# Table of ionisation energy, electron affinity and band gap for films with (110) faces

For 7 films with (110) faces, the ionisation energy, electron affinity and band gap were calculated with optB88-vdW using SIESTA. The values are given below. The crystal structures had been relaxed beforehand with PBEsol, a different method from the one used here.

| crystal | crystal structure | film | ionisation energy (eV) | electron affinity (eV) | band gap (eV) |
|---|---|---|---|---|---|
| InN(110) | zinc blende | 7.1 Å | 5.405 | 4.7 | 0.7 |
| Sc3Al2N5(110) | I4/mmm | 6.5 Å | 3.669 | 2.6 | 1.1 |
| Ca2Ti2MnO8(110) | C2/m | 10.4 Å | 5.455 | 3.7 | 1.8 |
| MgCdTe2(110) | I-42d | 9.1 Å | 5.736 | 3.6 | 2.2 |
| TaGaO4(110) | I4_1/amd | 4.5 Å | 8.157 | 5.7 | 2.5 |
| Ta2O5(110) | Cmmm | 7.4 Å | 6.609 | 4.0 | 2.7 |
| SiO2(110) | – | 9 Å, O at the surface | 7.964 | 4.4 | 3.6 |

- A higher ionisation energy mostly goes together with a larger band gap in this table.
- A counterexample is given by InN(110) and Sc3Al2N5(110). Although InN(110) has the higher ionisation energy (5.405 eV against 3.669 eV), a smaller band gap is obtained for it (0.7 eV against 1.1 eV).
- Averaged over the 4 crystals that contain oxygen, the band gap comes to 2.6 eV, while the other crystals give a mean of 1.3 eV.